Computed Fermi velocity and density for crystals that contain sulfur

Table 1 lists the Fermi velocity and density of 11 crystals that contain sulfur, calculated at the optB88-vdW level with CP2K 2026.2.

| crystal | mean Fermi velocity (×10⁵ m/s) | density (g/cm³) |
|---|---|---|
| LuS (rock salt) | 9.6 | 8.9 |
| ReTeS (R3m) | 2.5 | 8.9 |
| PtTeS (R3m) | 3.0 | 8.7 |
| ZnPbTeS (P4/mmm) | 5.1 | 6.6 |
| NbS (WC type) | 5.4 | 6.5 |
| NbSeS (R3m) | 2.1 | 5.3 |
| VS (WC type) | 3.3 | 5.2 |
| GaS (rock salt) | 8.1 | 4.5 |
| CuSbS2 (R3m) | 4.3 | 4.5 |
| TiS (WC type) | 2.1 | 4.4 |
| TiSeS (P3m1) | 3.3 | 4.2 |

No clear relation between density and Fermi velocity is apparent in this table.